### Band gaps calculated for crystals that contain oxygen

GPAW calculations at the PBE+D3(BJ) level were carried out for 9 crystals that contain oxygen, and the resulting band gaps are tabulated below. The crystal structures were relaxed beforehand with LDA. Unlike the other values, the mean atomic mass follows from the chemical formula.

| crystal | mean atomic mass (u) | band gap (eV) |
|---|---|---|
| SiO2 (P6_222) | 20.03 | 6.086 |
| SiO2 (P6_422) | 20.03 | 6.086 |
| Na2SO4 (Fddd) | 20.29 | 5.542 |
| Si2N2O (Cmc2_1) | 20.04 | 5.315 |
| Na2SeO4 (Fddd) | 26.99 | 3.786 |
| RbLiO (P6_3/mmc) | 36.14 | 2.748 |
| CaSnO3 (cubic perovskite) | 41.36 | 2.219 |
| MgZnO2 (P-4m2) | 30.42 | 2.082 |
| GeO2 (rutile) | 34.88 | 1.814 |

The mean atomic mass is mostly lower where the band gap is larger. This tendency is not followed by RbLiO and MgZnO2. Although RbLiO has the larger band gap (2.748 eV against 2.082 eV), its mean atomic mass is higher (36.14 u against 30.42 u). When the 3 crystals that contain silicon are taken separately, their mean band gap is 5.829 eV, against 3.032 eV for all others. With PBE+D3(BJ), band gaps are usually obtained smaller than those measured.